Here are 11 crystals of space group P3m1. The columns show effective hole mass and effective electron mass. These are calculated values. The method is r2SCAN, and the program is VASP. A separate method was used for the structures. They were relaxed with PBEsol first. The mean atomic mass is not a calculated result. It follows from the formula.

| crystal | mean atomic mass (u) | hole mass (mₑ) | electron mass (mₑ) |
|---|---|---|---|
| MgCd2Se3 | 81 | 0.33 | 0.14 |
| La2AsN | 92 | 0.85 | 0.37 |
| MgZn4O5 | 37 | 0.85 | 0.26 |
| AlInSbP | 74 | 0.22 | 0.11 |
| GaIn2As2P | 80 | 0.09 | 0.04 |
| Si3SnO8 | 28 | 2.16 | 0.79 |
| Al3Sb2As | 67 | 0.22 | 0.14 |
| BaInAs | 109 | 0.25 | 0.45 |
| Zn3CdTe4 | 102 | 0.31 | 0.12 |
| AlGa2Sb2As | 81 | 0.12 | 0.10 |
| Mg2ZnCdTe4 | 92 | 0.38 | 0.16 |

Among these crystals, Si3SnO8 has the largest effective hole mass. GaIn2As2P has the smallest one. Compare the effective hole mass with the effective electron mass. Crystals with a larger effective hole mass mostly have a larger effective electron mass too. This is a tendency, not a rule. An exception is Mg2ZnCdTe4 compared with BaInAs. Its effective hole mass is larger: 0.38 mₑ versus 0.25 mₑ. Its effective electron mass is smaller: 0.16 mₑ versus 0.45 mₑ.